In the table, 18 point defects in crystals that contain aluminium appear with their density of states near the Fermi level and maximum shift of a host atom. Each value was calculated with PBEsol in the unnamed plane-wave code.

| crystal | crystal structure | defect | DOS within 0.4 eV of the Fermi level (states/eV per atom) | max. shift of a host atom (Å) |
|---|---|---|---|---|
| AlGa3P2N2 | P3m1 | P vacancy (next to 3 Al and 1 Ga), +2.4% biaxial strain in the (0001) plane, cell of 31 atoms | 0.1 | 0.22 |
| SrAlGe | P-6m2 | Sr vacancy, cell of 23 atoms | 0.3 | 0.61 |
| Al3Pt2 | P-3m1 | O interstitial, −0.8% biaxial strain in the (0001) plane, cell of 31 atoms | 0.2 | 0.23 |
| ScAl | R-3m | Sc-on-Al antisite, +4.5% biaxial strain in the (111) plane, cell of 32 atoms | 0.7 | 0.12 |
| Al2NiRu | Heusler | Ru-on-Ni antisite, cell of 32 atoms | 0.3 | 0.04 |
| ThLuAl6 | P-6m2 | B interstitial, cell of 25 atoms | 0.4 | 0.11 |
| La3AlO | Pm-3m | La vacancy, cell of 39 atoms | 0.7 | 0.14 |
| Nb2AlC | P6_3/mmc | Nb vacancy, cell of 31 atoms | 0.4 | 0.08 |
| Al3Ni | Cmmm | Al vacancy (next to 8 Al and 4 Ni), cell of 47 atoms | 0.4 | 1.50 |
| AlGaPN | R3m | N-on-P antisite, cell of 52 atoms | 0.2 | 0.30 |
| ThAlRh | P-62m | Th vacancy, cell of 26 atoms | 0.7 | 0.15 |
| La2Al2I | P6_3/mmc | I interstitial, cell of 41 atoms | 0.5 | 2.44 |
| Al4CoCu2Ir | Cmm2 | Al vacancy (site 2 of 3), cell of 31 atoms | 0.3 | 0.09 |
| TiAlNi2 | Heusler | Al-on-Ni antisite, cell of 32 atoms | 0.7 | 0.08 |
| TiAlPt2 | P4/mmm | Ti vacancy, −1% biaxial strain in the (001) plane, cell of 47 atoms | 0.6 | 0.16 |
| Ti3Al2Mo | P-3m1 | Mo-on-Al antisite, cell of 54 atoms | 0.6 | 0.24 |
| MgAl2Cu | Cmcm | Mg vacancy, cell of 31 atoms | 0.3 | 0.06 |
| Al8Mo3 | C2/m | Al vacancy (site 1 of 4), cell of 32 atoms | 0.4 | 0.27 |

Reading down the column, we found the largest maximum shift of a host atom for the I interstitial in La2Al2I (2.44 Å) and the smallest maximum shift of a host atom for the Ru-on-Ni antisite in Al2NiRu (0.04 Å). Knowing the density of states near the Fermi level of a crystal in this set did not tell us much about its maximum shift of a host atom.